Collected here are the maximum atomic spin moment and density of states near the Fermi level of 7 point defects in crystals that contain nickel. None of the values is taken from experiment, since each was obtained in a PW91 calculation with FLEUR. The structures used here were not relaxed in the present calculations but had previously been relaxed with PBE.

| crystal | crystal structure | defect | max. spin moment of an atom (μB) | DOS within 0.4 eV of the Fermi level (states/eV per atom) |
|---|---|---|---|---|
| Al2NiCu | Cm | 25% Fe | 1.18 | 0.350 |
| MnNiGe | P6_3/mmc | 25% Au | 3.61 | 0.613 |
| FeNiPt2 | P4/mmm | 25% Cu | 3.18 | 0.858 |
| Fe3CoNi8 | Pmmm | 12.5% Au | 2.93 | 0.913 |
| FeCo2Ni | P4/mmm | 25% Zn | 2.67 | 0.922 |
| FeCo3Ni3Pt | P4mm | 16.7% Cu, −1.5% biaxial strain in the (001) plane | 2.76 | 1.084 |
| CoNiRu | P3m1 | 25% Au | 1.79 | 1.388 |

Within the table, CoNiRu with 25% Au has the highest density of states near the Fermi level, at 1.388 states/eV per atom, while Al2NiCu with 25% Fe has the lowest, at 0.350 states/eV per atom. No evident connection between the density of states near the Fermi level and the maximum atomic spin moment can be read from the table.